Below are 7 crystals of space group I4_1/a. Their elastic constant C11 and lattice parameter a come from calculations with PET-OMAD-S, run in UPET. Keep in mind that the mean atomic mass is fixed by the formula. It is not an outcome of the calculations.

\begin{tabular}{lrrr}
\hline
crystal & C11 (GPa) & mean atomic mass (u) & a (Å) \\
\hline
KTcO4 & 33.38 & 33 & 5.66 \\
SnSiO4 & 394.57 & 35 & 4.68 \\
SbAsO4 & 175.23 & 43 & 5.06 \\
SrMoS4 & 55.91 & 52 & 6.19 \\
ZrHfO4 & 458.27 & 56 & 5.05 \\
MoPbO4 & 107.28 & 61 & 5.43 \\
WAsSe4 & 106.03 & 96 & 6.39 \\
\hline
\end{tabular}

For the elastic constant C11, the two ends of the range are ZrHfO4 and KTcO4. ZrHfO4 sits at the top with 458.27 GPa, and KTcO4 sits at the bottom with 33.38 GPa. The elastic constant C11 and the lattice parameter a tend to move in opposite directions. A crystal with a higher elastic constant C11 usually has a smaller lattice parameter a. The tendency does not hold everywhere. Take WAsSe4 and KTcO4. The elastic constant C11 of WAsSe4 is 106.03 GPa and that of KTcO4 is 33.38 GPa, so WAsSe4 has the higher elastic constant C11. Even so, the lattice parameter a of WAsSe4 is larger than that of KTcO4, 6.39 Å compared with 5.66 Å.